I ran PW91 calculations in VASP on 6 crystals of space group R-3c, and the table below collects their volume per atom and band gap. Mean atomic masses come from the chemical formulas and are not part of the computed results.

```
crystal	mean atomic mass (u)	volume per atom (Å³)	band gap (eV)
Cs4PbI6	136	54.37	3.431
Cs4PbBr6	111	45.34	3.892
Cs4PbCl6	87	39.85	4.261
Al	27	17.15	0.000
GaF3	32	12.46	4.688
ScAlO3	24	9.68	3.914
```

Where the mean atomic mass is higher, the volume per atom is usually larger too. I note an exception in GaF3 and Al. The mean atomic mass is 32 u for GaF3 and 27 u for Al, and the volume per atom is 12.46 Å³ and 17.15 Å³, so the volume per atom of GaF3 is smaller. Mean volume per atom: 46.52 Å³ for the 3 crystals that contain lead, 13.10 Å³ for all others. PW91 tends to overestimate volumes slightly. The densities here are correspondingly slightly too low.